## Computed estimated Vickers hardness and refractive index for crystals of space group Cm

We tabulate the estimated Vickers hardness and refractive index for 8 crystals of space group Cm. Every entry was calculated. The method is PBE, and the program is VASP.

```
crystal,estimated Vickers hardness (GPa),long-wavelength refractive index
Al4As3P,6.3,3.029
Al8AsP7,7.0,2.882
Al2AsP,6.6,2.969
Al5GaAs4P2,6.4,3.096
Al3GaIn2P6,6.3,3.066
Al4AsP3,6.8,2.910
AlGaInP3,6.3,3.145
Al3Ga2InP6,6.8,3.063
```

Crystals with a higher estimated Vickers hardness mostly have a lower refractive index. This is a tendency, not a strict rule. Al5GaAs4P2 and Al4As3P go against this tendency. Al5GaAs4P2 has the higher estimated Vickers hardness, 6.4 GPa against 6.3 GPa. Yet its refractive index is higher, 3.096 against 3.029.

These results do not tell us whether every crystal here can be made. Some of them exist only on paper.